The table lists the volume per atom and density of 12 crystals of space group P6_3/mmc that contain tellurium, calculated with r2SCAN in VASP. Unlike the other columns, the mean atomic mass was not calculated but taken from the formula.

| crystal | volume per atom (Å³) | mean atomic mass (u) | density (g/cm³) |
|---|---|---|---|
| HgTe | 36.48 | 164 | 7.5 |
| MgTe2 | 32.95 | 93 | 4.7 |
| Cs3AuTe | 63.59 | 145 | 3.8 |
| CuTe | 24.95 | 96 | 6.4 |
| GeTe | 33.43 | 100 | 5.0 |
| Zr2TeC | 18.25 | 81 | 7.3 |
| PbTe | 43.09 | 167 | 6.5 |
| SrTiTe3 | 31.46 | 104 | 5.5 |
| Zr2TeN2 | 16.76 | 68 | 6.7 |
| BaTiTe3 | 32.60 | 114 | 5.8 |
| AsTe | 31.50 | 101 | 5.3 |
| NaLiTe2 | 28.55 | 71 | 4.1 |

Of all crystals listed, Cs3AuTe has the largest volume per atom (63.59 Å³), while Zr2TeN2 has the smallest volume per atom (16.76 Å³). There is a tendency for the mean atomic mass to be higher where the volume per atom is larger. MgTe2 and SrTiTe3 run against this tendency. MgTe2 has the larger volume per atom of the two (32.95 Å³ against 31.46 Å³), yet its mean atomic mass is lower (93 u against 104 u). A further exception is found for GeTe relative to BaTiTe3. Its volume per atom of 33.43 Å³ is larger than the value of 32.60 Å³ for BaTiTe3. Its mean atomic mass, however, is lower, at 100 u compared with 114 u.